**Effective electron mass and band gap across crystals that contain molybdenum**

The table below lists 7 crystals that contain molybdenum with their effective electron mass and band gap, all of them calculated with rev-vdW-DF2 in VASP.

| crystal | structure | electron mass (mₑ) | band gap (eV) |
|---|---|---|---|
| WMoO4 | P-3m1 | 0.65 | 0.39 |
| WMo2O6 | P3m1 | 0.65 | 0.44 |
| WMo3Te8 | P-6m2 | 0.49 | 0.71 |
| W3MoTe8 | P-6m2 | 0.46 | 0.75 |
| W3MoS12 | P4 | 0.39 | 0.81 |
| WMoSe4 | P-3m1 | 0.57 | 0.83 |
| CdMoTeO6 | P-42_1m | 1.55 | 2.99 |

If you try to line up the band gaps against the effective electron masses, no clear pattern comes out for these crystals. Of the crystals here, 3 contain tellurium. Their mean band gap is 1.48 eV, against 0.62 eV for the others. If you run down the column, CdMoTeO6 has the largest band gap at 2.99 eV, and WMoO4 has the smallest at 0.39 eV.